For 12 point defects in crystals that contain cadmium, the table gives the change in volume per atom and maximum gap near the Fermi level. These are calculated values, obtained with r2SCAN in the unnamed code.

```
crystal,crystal structure,defect,change in volume (%),max. gap near the Fermi level (eV)
CdTe,zinc blende,"Se-doped, cell of 32 atoms",-1.221,1.125
CdSiP2,I-42d,10% Zn,-1.105,1.610
CdSe,wurtzite,"Cr-doped, cell of 36 atoms",-0.831,0.485
CdSnP2,I-42d,"Ag-doped, cell of 32 atoms",-0.791,0.729
MgCdPI,P3m1,"S-doped, −1% biaxial strain in the (0001) plane, cell of 36 atoms",0.418,0.849
MgCdSeS,Pmm2,"Te-doped, cell of 32 atoms",1.459,2.005
Mg2ZnCd2HgTe6,C2,25% In,1.493,1.057
CdS,rock salt,12.5% Lu,1.598,0.870
CdGeP2,I-42d,"Pb-doped, cell of 40 atoms",1.726,0.500
CdP2,Pna2_1,"Tl-doped, cell of 24 atoms",2.038,1.018
ZnCdSeS,R3m,"B-doped, cell of 32 atoms",2.604,1.109
Mg6CdO7,R-3m,14.3% Cl,24.070,0.878
```

The change in volume per atom is largest for Mg6CdO7 with 14.3% Cl, with 24.070 %, and smallest for Se-doped CdTe, with -1.221 %. Sorting the crystals by maximum gap near the Fermi level does not put them in any recognizable order of change in volume per atom.

Taking only the 4 crystals that contain magnesium, the mean change in volume per atom is 6.860 %. The remaining crystals average 0.502 %. The crystals CdS with 12.5% Lu and Mg6CdO7 with 14.3% Cl have nearly the same maximum gap near the Fermi level, 0.870 eV and 0.878 eV, but clearly different values of change in volume per atom, 1.598 % and 24.070 %.